Listed below are 8 crystals of space group P4/mmm that contain antimony, each with its lattice parameter a and formation energy as calculated with PBE in CP2K 2026.2.

```
crystal,a (Å),formation energy (eV/atom)
YCd4SbS2O2,5.1358,-0.7624
Cd7Sb,4.5976,0.0387
Pb2SbI,4.7366,-0.2000
SnSb,4.4205,0.0389
Sr2NbSbO6,4.2178,-2.2879
Sn2SbI,4.6299,-0.0613
YCd4SbS4,5.4237,-0.6443
Ba2TaSbO6,4.2608,-2.4355
```

With 5.4237 Å, YCd4SbS4 has the largest lattice parameter a in the table, and Sr2NbSbO6 has the smallest, at 4.2178 Å. In this table the lattice parameter a and the formation energy show no clear relation. For the 3 crystals that contain cadmium, the lattice parameter a averages 5.0524 Å, whereas the other crystals average 4.4531 Å.